This table contains 6 crystals of space group R3m that contain sulfur. For each, the density, mean nearest-neighbour distance and band gap were calculated with PBEsol in VASP.

| crystal | density (g/cm³) | mean nearest-neighbour distance (Å) | band gap (eV) |
|---|---|---|---|
| Mg2Zn2SeS3 | 3.400 | 2.3876 | 1.748 |
| Mg2Zn2CdS5 | 3.471 | 2.3770 | 1.706 |
| Cs2ZnSeSO6 | 4.823 | 1.9441 | 3.658 |
| GeSnSeS | 5.504 | 2.7288 | 0.157 |
| AlTlSeS | 6.531 | 2.6683 | 0.000 |
| Co3Ge2SeS | 7.505 | 2.2566 | 0.000 |

Ordering the crystals by density shows that the band gap is generally smaller where the density is higher. The tendency does not hold for Cs2ZnSeSO6 compared with Mg2Zn2SeS3. Although the density of Cs2ZnSeSO6 is higher, at 4.823 g/cm³ against 3.400 g/cm³, its band gap of 3.658 eV is larger than the 1.748 eV of Mg2Zn2SeS3. Splitting the table gives 3 crystals that contain zinc, with a mean density of 3.898 g/cm³. The other crystals average 6.513 g/cm³.